## Calculated band gaps of crystals that contain indium

The band gaps of 9 crystals that contain indium appear in the table that follows. They come from calculations with HSEsol, carried out in VASP. Before these calculations were made, each structure was relaxed using HSE06. The mean atomic mass column is obtained from the formula alone, not from the computed results.

```
crystal        structure  band gap (eV)  mean atomic mass (u)
InBiO3                Cm            3.6                 74.36
InAlN2            Pna2_1            2.8                 42.45
GaInCd4Ag2Se8       Amm2            1.2                 92.61
YScAlInN4           P2/m            2.5                 41.46
InAgSeS              R3m            0.5                 83.43
AgInTe2            I-42d            0.9                119.47
InCd2AgSe4         I-42m            1.1                 95.42
GaInCu2S4          I-42m            1.4                 54.98
YSc2InN4            P2/m            1.8                 43.71
```

Crystals with a larger band gap tend, on the whole, to have a lower mean atomic mass. Compare InBiO3 with YScAlInN4: InBiO3 has the larger band gap, 3.6 eV as against 2.5 eV, and yet its mean atomic mass (74.36 u) is higher than that of YScAlInN4 (41.46 u). Splitting the table, the mean band gap is 0.9 eV for the 4 crystals that contain silver and 2.4 eV for the remaining ones.